A comparison of Fermi velocity and volume per atom among crystals of two elements

Here we give the Fermi velocity and volume per atom for 15 crystals of two elements. These are calculated values, obtained with PBE in VASP. As is usual for PBE, the calculated volumes tend to be slightly too large, and the densities correspondingly slightly too low.

```
crystal     structure  mean Fermi velocity (×10⁵ m/s)  volume per atom (Å³)
CuSn             R-3m                           11.93                 19.26
MgAg             R-3m                           11.28                 19.01
InSn           P4/mmm                           10.84                 27.78
InBi             R-3m                           10.70                 30.25
PtBi2       CdI2 type                            8.24                 28.03
CuPt             Cmmm                            7.45                 14.21
NiSb         P6_3/mmc                            5.32                 21.42
TiRh3      Cu3Au type                            4.03                 14.24
LiRh3            Imm2                            4.01                 13.56
TaAl2          P6/mmm                            3.94                 16.33
FeN         NiAs type                            3.76                  8.08
HfAl          WC type                            3.72                 19.64
TiAg3          P4/mmm                            3.63                 17.52
Ta2Ni    antifluorite                            3.02                 17.55
Y2Si             R-3m                            2.48                 29.76
```

Of all the crystals in the table, CuSn has the highest Fermi velocity (11.93 ×10⁵ m/s) and Y2Si has the lowest Fermi velocity (2.48 ×10⁵ m/s). We see no consistent pattern linking Fermi velocity to volume per atom among these crystals.